In this table you will find 8 crystals that contain lanthanum. I computed their volume per atom and formation energy with PBEsol, running Quantum ESPRESSO 7.5. The column with the mean atomic mass needs no calculation, since the formula already fixes it.

```json
[
  {"crystal": "La2Zn6Sn3 (P-62m)", "volume per atom (Å³)": 21.2, "formation energy (eV/atom)": -0.3757, "mean atomic mass (u)": 93.3},
  {"crystal": "LaYAl2O6 (P4/mmm)", "volume per atom (Å³)": 10.4, "formation energy (eV/atom)": -3.3540, "mean atomic mass (u)": 37.8},
  {"crystal": "LaC2 (I4/mmm)", "volume per atom (Å³)": 16.5, "formation energy (eV/atom)": -0.1314, "mean atomic mass (u)": 54.3},
  {"crystal": "La2Si3N4O3 (P-42_1m)", "volume per atom (Å³)": 12.8, "formation energy (eV/atom)": -2.2060, "mean atomic mass (u)": 38.8},
  {"crystal": "CaLa2Cu2O6 (I4/mmm)", "volume per atom (Å³)": 12.5, "formation energy (eV/atom)": -2.3768, "mean atomic mass (u)": 49.2},
  {"crystal": "Ba2LaTaO6 (P4/mmm)", "volume per atom (Å³)": 16.4, "formation energy (eV/atom)": -2.9051, "mean atomic mass (u)": 69.1},
  {"crystal": "NaLaTi2O6 (Fm-3m)", "volume per atom (Å³)": 11.5, "formation energy (eV/atom)": -3.1094, "mean atomic mass (u)": 35.4},
  {"crystal": "Cs2NaLaBr6 (Fm-3m)", "volume per atom (Å³)": 37.8, "formation energy (eV/atom)": -1.9929, "mean atomic mass (u)": 90.7}
]
```

As a rough rule, the higher the mean atomic mass, the larger the volume per atom, with some exceptions. I would point to La2Zn6Sn3 and Cs2NaLaBr6 as a case that goes against this. Although La2Zn6Sn3 has the higher mean atomic mass (93.3 u, compared with 90.7 u), its volume per atom (21.2 Å³) is smaller than that of Cs2NaLaBr6 (37.8 Å³).